I ran PBEsol calculations in the unnamed plane-wave code on 14 crystals of space group R3m, and the table below collects their elastic constant C33 and lattice thermal conductivity at 300 K.

```
crystal,C33 (GPa),lattice thermal conductivity at 300 K (W/(m K))
Ga4In3As7,123.62,13.4
In5Sb4As,82.66,9.0
AlGa4P5,172.94,53.6
Ga5SbAs3P,136.13,18.9
Zn5Te2Se2S,111.14,8.6
Ga2In5P7,138.70,26.4
Cd4HgTe3Se2,71.55,1.9
CuGeAsTe,108.36,11.2
Al7Sb2As2P3,139.72,19.4
CuGeAsSe,134.61,14.1
Mg2Cd2TeS3,84.85,4.1
Al7Sb3As4,123.39,24.2
Zn5Cd2S7,136.63,9.3
AlGaIn2Sb4,89.11,10.9
```

Crystals with a higher elastic constant C33 mostly have a higher lattice thermal conductivity at 300 K as well, though not in every case. I note an exception in Zn5Cd2S7 and Al7Sb3As4. The elastic constant C33 is 136.63 GPa for Zn5Cd2S7 and 123.39 GPa for Al7Sb3As4, and the lattice thermal conductivity at 300 K is 9.3 W/(m K) and 24.2 W/(m K), so the lattice thermal conductivity at 300 K of Zn5Cd2S7 is lower. For the 4 entries that contain phosphorus, the mean elastic constant C33 comes to 146.87 GPa. For the others it is 106.59 GPa. AlGa4P5 has the highest elastic constant C33 here (172.94 GPa), while Cd4HgTe3Se2 has the lowest (71.55 GPa).